# Films with (001) faces that contain phosphorus, with work function and mean nearest-neighbour distance

Given below are work function and mean nearest-neighbour distance of 13 films with (001) faces that contain phosphorus, as calculated with PBE using VASP 6.6.1.

| crystal | crystal structure | film | work function (eV) | mean nearest-neighbour distance (Å) |
|---|---|---|---|---|
| Sr3La3P2I10(001) | – | 9 Å, P at the surface | 4.3 | 3.08 |
| Lu2BiP(001) | – | 12 Å, P at the surface | 3.6 | 2.83 |
| K2InCuP2(001) | – | 7 Å, K at the surface | 1.6 | 2.80 |
| YScP2(001) | – | 11 Å, Y at the surface | 3.9 | 2.66 |
| HfP(001) | rock salt | 7.9 Å | 3.7 | 2.53 |
| ScTiP2(001) | – | 11 Å, Ti at the surface | 4.2 | 2.50 |
| NbPS(001) | Immm | 6.0 Å | 5.1 | 2.45 |
| Cd2P3Cl(001) | C2/c | 15.1 Å | 5.1 | 2.41 |
| Ga2AsP(001) | C2/m | 13.6 Å | 5.0 | 2.39 |
| GaRu2P(001) | P2_1 | 9.7 Å | 4.6 | 2.37 |
| CuP2(001) | P2_1/c | 10.5 Å | 5.2 | 2.23 |
| CoReP(001) | Pnma | 10.1 Å | 4.5 | 2.22 |
| Fe5B3P2(001) | – | 7 Å, P at the surface | 4.9 | 2.03 |

Sr3La3P2I10(001) has the largest mean nearest-neighbour distance in the table, at 3.08 Å. Fe5B3P2(001) has the smallest, at 2.03 Å. Where the mean nearest-neighbour distance is larger, the work function is usually smaller. Compare NbPS(001) (mean nearest-neighbour distance 2.45 Å, work function 5.1 eV) with CoReP(001) (mean nearest-neighbour distance 2.22 Å, work function 4.5 eV). NbPS(001) has the larger mean nearest-neighbour distance, yet the larger work function.